**Crystals with the cubic Laves structure: lattice parameter a and density of states near the Fermi level**

We calculated the lattice parameter a and density of states near the Fermi level of 9 crystals with the cubic Laves structure with vdW-DF-cx, using SIESTA. The table collects the results.

```
crystal	a (Å)	DOS within 0.2 eV of the Fermi level (states/eV per atom)
CaAl2	7.9716	0.456
SrAl2	8.2249	0.487
CaLi2	8.7460	0.852
SrLi2	9.1462	0.979
CaIr2	7.5123	0.993
HfHg2	7.8927	1.098
HfZn2	7.2261	1.145
HfCd2	7.8659	1.249
HfTa2	7.7681	2.109
```

Crystals with a larger lattice parameter a mostly have a lower density of states near the Fermi level. Compare SrLi2 and CaAl2. The lattice parameter a of SrLi2 is larger, 9.1462 Å against 7.9716 Å, but its density of states near the Fermi level is higher: 0.979 states/eV per atom against 0.456 states/eV per atom. HfCd2 against CaIr2 is another exception. HfCd2 has the larger lattice parameter a, 7.8659 Å against 7.5123 Å, yet its density of states near the Fermi level is higher: 1.249 states/eV per atom against 0.993 states/eV per atom. Split the table: 4 crystals contain hafnium. Their mean lattice parameter a is 7.6882 Å, against 8.3202 Å for the rest. Down one group of the periodic table: HfZn2 7.2261 Å, HfCd2 7.8659 Å, HfHg2 7.8927 Å. The lattice parameter a goes up at each step. The lattice parameter a ranges from 7.2261 Å for HfZn2 up to 9.1462 Å for SrLi2.